# Calculated Debye temperature, mean nearest-neighbour distance and elastic constant C13 of crystals of space group P4/mmm that contain nitrogen

The following table brings together 14 crystals of space group P4/mmm that contain nitrogen, with Debye temperature, mean nearest-neighbour distance and elastic constant C13 for each, as calculated with PET-OMAD-S in the program UPET.

```
crystal	elastic Debye temperature (K)	mean nearest-neighbour distance (Å)	C13 (GPa)
Nb2SiN	481	2.380	91
CaMg2AsN	543	2.340	30
MgZr2IN3	425	2.292	26
ZrSiN2	567	2.219	102
ZrMoN2	589	2.204	127
HfMoN2	516	2.196	160
Nb4CN3	642	2.182	141
Hf3TiN4	533	2.175	88
TiNbCN	731	2.170	113
ZrSiCN	742	2.167	65
TiMoN2	620	2.123	146
Sc2AlInN4	724	2.103	117
TiAlN2	971	2.064	119
Sc2AlBN4	950	1.943	128
```

In most cases, the crystals with the higher Debye temperature turn out to be the ones with the smaller mean nearest-neighbour distance. ZrMoN2 and Hf3TiN4 go against the tendency: ZrMoN2 has the higher Debye temperature of the two (589 K against 533 K), while its mean nearest-neighbour distance is larger (2.204 Å against 2.175 Å). When only one element changes, down a group of the periodic table, the Debye temperature drops each time: TiMoN2 620 K, ZrMoN2 589 K, HfMoN2 516 K.